The change in volume per atom, maximum gap near the Fermi level and distance to the site's neighbours of lanthanum-doped crystals that contain oxygen

None of the numbers in this table were measured. They are the change in volume per atom, maximum gap near the Fermi level and distance to the site's neighbours of 11 lanthanum-doped crystals that contain oxygen, computed with PBEsol in the unnamed plane-wave code.

```
crystal     crystal structure                      defect  change in volume (%)  max. gap near the Fermi level (eV)  mean distance to neighbours (Å)
HfTi2VO8                   P2  La-doped, cell of 48 atoms                 2.135                                 1.7                           2.3585
BaSrTi2O6                  Cm  La-doped, cell of 40 atoms                -0.638                                 2.0                           2.7066
SrTaNO2                  C2/m  La-doped, cell of 40 atoms                -0.254                                 1.3                           2.8062
MgZnO2                   P3m1  La-doped, cell of 36 atoms                 4.411                                 1.6                           2.2578
SrSc2O4                  Cmcm  La-doped, cell of 42 atoms                -0.134                                 2.6                           2.4546
MoO3                   P2_1/c  La-doped, cell of 32 atoms                 8.996                                 1.0                           2.3389
ThSiO4               I4_1/amd  La-doped, cell of 48 atoms                 0.504                                 5.0                           2.4638
ZrO2                 I4_1/amd  La-doped, cell of 54 atoms                 2.117                                 3.6                           2.3072
Y3TaO7                   Cmcm  La-doped, cell of 44 atoms                 1.073                                 3.6                           2.5253
Mg2Zn3CdO6                 Cm  La-doped, cell of 36 atoms                 4.192                                 1.0                           2.2560
Gd2O3                   P-3m1  La-doped, cell of 30 atoms                 1.252                                 3.0                           2.4673
```

As a rule of thumb, the distance to the site's neighbours runs against the change in volume per atom here. A crystal whose change in volume per atom is larger mostly has a distance to the site's neighbours that is smaller. The tendency does not hold everywhere. Compared with La-doped Mg2Zn3CdO6, La-doped MoO3 has a larger change in volume per atom (8.996 % against 4.192 %) but a larger distance to the site's neighbours (2.3389 Å against 2.2560 Å). The largest distance to the site's neighbours belongs to La-doped SrTaNO2 (2.8062 Å), while La-doped Mg2Zn3CdO6 has the smallest (2.2560 Å). On average, the distance to the site's neighbours is 2.6558 Å for the 3 crystals that contain strontium and 2.3718 Å for the remaining ones.